Band gap, volume per atom and elastic constant C13 for a set of crystals that contain sulfur

The table lists band gap, volume per atom and elastic constant C13 for 7 crystals that contain sulfur. All values were calculated with rVV10 in the unnamed code.

```
crystal     structure  band gap (eV)  volume per atom (Å³)  C13 (GPa)
Sn4TeS7          P3m1          0.614                 25.00         17
Zr3SiS8         P-3m1          0.000                 22.03         15
Zr2Sn2SeS7       P3m1          0.577                 23.78         14
Hf2Sn2SeS7       P3m1          0.561                 23.63         13
ZrS2        CdI2 type          0.814                 23.07         11
ZrSi3S8         P-3m1          0.268                 19.88         11
SiS2        CdI2 type          1.324                 18.66         10
```

Sn4TeS7 has the highest elastic constant C13 in the table, at 17 GPa. SiS2 has the lowest, at 10 GPa. A larger volume per atom mostly goes with a higher elastic constant C13 here. The trend is not followed by Hf2Sn2SeS7 and Zr3SiS8. The volume per atom of Hf2Sn2SeS7 is larger (23.63 Å³, against 22.03 Å³ for Zr3SiS8), while the elastic constant C13 of Hf2Sn2SeS7, at 13 GPa, is lower than the 15 GPa of Zr3SiS8. The mean elastic constant C13 is 15 GPa for the 3 crystals that contain tin and 12 GPa for all others.